# Table: ionisation energy, electron affinity and mean nearest-neighbour distance for films with (11-20) faces that contain sulfur

Each row of the table is one of 14 films with (11-20) faces that contain sulfur. The ionisation energy, electron affinity and mean nearest-neighbour distance are given for each. The calculations used PBEsol and were run in VASP.

<table>
<tr><th>crystal</th><th>crystal structure</th><th>film</th><th>ionisation energy (eV)</th><th>electron affinity (eV)</th><th>mean nearest-neighbour distance (Å)</th></tr>
<tr><td>NaPrS2(11-20)</td><td>R-3m</td><td>4.1 Å</td><td>3.55</td><td>3.49</td><td>2.640</td></tr>
<tr><td>BaS(11-20)</td><td>NiAs type</td><td>6.6 Å</td><td>3.87</td><td>2.40</td><td>3.020</td></tr>
<tr><td>SnPbTeS(11-20)</td><td>R3m</td><td>8.6 Å</td><td>4.54</td><td>3.72</td><td>2.748</td></tr>
<tr><td>Cd2SeS(11-20)</td><td>R-3m</td><td>7.8 Å</td><td>5.11</td><td>4.99</td><td>2.575</td></tr>
<tr><td>Mg5TeS4(11-20)</td><td>R-3m</td><td>3.8 Å</td><td>5.18</td><td>3.37</td><td>2.418</td></tr>
<tr><td>BaHfS3(11-20)</td><td>P3m1</td><td>4.4 Å</td><td>5.40</td><td>2.64</td><td>2.478</td></tr>
<tr><td>Cd5Te2SeS2(11-20)</td><td>R3m</td><td>8.7 Å</td><td>5.55</td><td>4.18</td><td>2.564</td></tr>
<tr><td>InAgS2(11-20)</td><td>P3m1</td><td>8.2 Å</td><td>5.66</td><td>4.76</td><td>2.432</td></tr>
<tr><td>CdHgSeS(11-20)</td><td>–</td><td>8 Å, Se at the surface</td><td>5.73</td><td>4.42</td><td>2.528</td></tr>
<tr><td>MgHg2S3(11-20)</td><td>P3m1</td><td>4.1 Å</td><td>5.90</td><td>4.07</td><td>2.418</td></tr>
<tr><td>MgCdSeS(11-20)</td><td>P3m1</td><td>10.4 Å</td><td>5.96</td><td>3.97</td><td>2.476</td></tr>
<tr><td>MgZn2CdS4(11-20)</td><td>R3m</td><td>7.8 Å</td><td>6.12</td><td>3.75</td><td>2.317</td></tr>
<tr><td>ZnS(11-20)</td><td>R3m</td><td>7.6 Å</td><td>6.14</td><td>3.51</td><td>2.262</td></tr>
<tr><td>MgZnSeS(11-20)</td><td>P3m1</td><td>7.9 Å</td><td>6.15</td><td>3.53</td><td>2.357</td></tr>
</table>

The ionisation energy and the mean nearest-neighbour distance tend to move in opposite directions in this table. A crystal with a higher ionisation energy will most often have a smaller mean nearest-neighbour distance. A few may break the pattern. The trend does not hold for every pair. Compare CdHgSeS(11-20) with Mg5TeS4(11-20). The ionisation energy of CdHgSeS(11-20) is 5.73 eV, that of Mg5TeS4(11-20) is 5.18 eV. But the mean nearest-neighbour distance of CdHgSeS(11-20) is larger, at 2.528 Å against 2.418 Å. Start with the extremes. BaS(11-20) has the largest mean nearest-neighbour distance in the table, at 3.020 Å. ZnS(11-20) has the smallest, at 2.262 Å.